**Table of volume per atom and band gap for crystals of space group Fm-3m that contain tin**

For 12 crystals of space group Fm-3m that contain tin, volume per atom and band gap were calculated with LAK in VASP and are given in the table. Unlike the other columns, the mean atomic mass followed directly from the formula.

```
crystal,volume per atom (Å³),band gap (eV),mean atomic mass (u)
Ca2TiSnO6,12.419,3.70,34.27
Sr2TiSnO6,12.933,3.58,43.78
Sr2FeSnO6,12.649,0.00,44.58
K2SnCl6,27.129,3.15,45.51
Ba2TiSnO6,13.775,3.35,53.72
ScTaSn2O6,13.742,2.45,55.93
Cs2SnCl6,30.986,3.32,66.36
Ni3Sn,13.227,0.00,73.70
Ge3Sn,21.856,0.00,84.15
Rb2SnBr6,34.085,1.80,85.45
Rh7Sn,15.194,0.00,104.89
Pt7Sn,16.538,0.00,185.53
```

Down the group (Ca2TiSnO6 3.70 eV, Sr2TiSnO6 3.58 eV, Ba2TiSnO6 3.35 eV), the band gap went down step by step. In most pairs of crystals, the one with the larger band gap had the lower mean atomic mass. The comparison of Cs2SnCl6 with Sr2FeSnO6 ran the other way. With 3.32 eV against 0.00 eV, Cs2SnCl6 had the larger band gap, yet its mean atomic mass of 66.36 u was higher than the 44.58 u of Sr2FeSnO6. A further case was recorded for Rb2SnBr6 and Ni3Sn. Of the two, Rb2SnBr6 had the larger band gap, at 1.80 eV against 0.00 eV. Its mean atomic mass, however, was higher: 85.45 u for Rb2SnBr6 against 73.70 u for Ni3Sn. A mean band gap of 3.54 eV was found for the 3 crystals that contain titanium, and of 1.19 eV for the others.